# Results for films with (11-20) faces: electron affinity, ionisation energy and band gap

This table gives the electron affinity, ionisation energy and band gap for 10 films with (11-20) faces. The values come from calculations with HSE03, done in VASP 6.6.1. Before these calculations, the structures were relaxed with PBEsol.

```
crystal,crystal structure,film,electron affinity (eV),ionisation energy (eV),band gap (eV)
Sc2Al3B5N10(11-20),–,"7 Å, Sc at the surface",1.4,3.5,2.2
Zn3BeSeS3(11-20),P3m1,7.5 Å,2.8,6.5,3.6
Pb5TeSe2S2(11-20),R-3m,8.6 Å,3.4,4.9,1.5
Cd2TeS(11-20),–,"8 Å, Te at the surface",3.5,6.1,2.6
Al2GaP2N(11-20),P3m1,3.6 Å,3.6,6.0,2.4
In3SbAsP(11-20),P3m1,8.7 Å,3.8,5.1,1.4
GaIn2AsP2(11-20),P3m1,8.2 Å,3.8,5.4,1.7
CdHgSeS(11-20),R3m,4.2 Å,3.8,6.0,2.2
Al2AsP(11-20),R3m,7.9 Å,4.2,5.9,1.7
B2PN(11-20),R3m,7.2 Å,4.5,5.3,0.8
```

In most cases, a larger band gap goes with a higher ionisation energy. The tendency fails for Sc2Al3B5N10(11-20) and B2PN(11-20). Of the two, Sc2Al3B5N10(11-20) has the larger band gap, with 2.2 eV against 0.8 eV. But the ionisation energy of Sc2Al3B5N10(11-20) is lower: 3.5 eV against 5.3 eV. The 3 crystals that contain nitrogen have a mean ionisation energy of 4.9 eV. For the others, the mean is 5.7 eV.